**Calculated minimum direct gaps of crystals of four elements**

I calculated minimum direct gaps for 13 crystals of four elements with LDA+U, using VASP. The results are collected in the table below. For the structures, I used those obtained earlier by relaxation with r2SCAN. The mean atomic mass is not a result of the calculations. It follows directly from the formula.

| crystal | structure | mean atomic mass (u) | minimum direct gap (eV) |
|---|---|---|---|
| Lu4Cu4Se7S | Imm2 | 96.2 | 1.8 |
| Ba2SrTi3O9 | P-3m1 | 43.3 | 2.4 |
| Zr2HfSiO8 | C2/m | 43.1 | 2.4 |
| HfTi2SiO8 | C2/m | 35.9 | 2.3 |
| Li2ZnSiS4 | Pmn2_1 | 29.4 | 2.8 |
| ZnAu2SiS4 | Pmn2_1 | 77.0 | 1.5 |
| Ba2CaTi3O9 | P-3m1 | 40.2 | 2.5 |
| Zn2CdWO6 | Imm2 | 52.3 | 1.4 |
| Al4Cu4Se7S | Imm2 | 59.2 | 1.2 |
| ZnCu2SiS4 | Pmn2_1 | 43.6 | 1.7 |
| Sc4Cu4Se7S | Imm2 | 63.7 | 1.8 |
| SrCaTi2O6 | Imm2 | 31.9 | 2.7 |
| Ba2Ti3PbO9 | P-3m1 | 51.3 | 2.5 |

The largest value of minimum direct gap in this set, 2.8 eV, is that of Li2ZnSiS4. The smallest, 1.2 eV, is that of Al4Cu4Se7S. Sorting by minimum direct gap shows a tendency: the crystals with a larger minimum direct gap mostly have a lower mean atomic mass. This does not hold for Lu4Cu4Se7S and Zn2CdWO6. Although Lu4Cu4Se7S has the larger minimum direct gap (1.8 eV against 1.4 eV), its mean atomic mass of 96.2 u is higher than that of Zn2CdWO6, 52.3 u. Comparing Ba2Ti3PbO9 with HfTi2SiO8 gives another exception. Ba2Ti3PbO9 has the larger minimum direct gap, 2.5 eV compared with 2.3 eV. Its mean atomic mass, however, is higher, with 51.3 u for Ba2Ti3PbO9 and 35.9 u for HfTi2SiO8. Averaged over the 5 crystals that contain titanium, the minimum direct gap is 2.5 eV, against 1.8 eV for the remaining ones.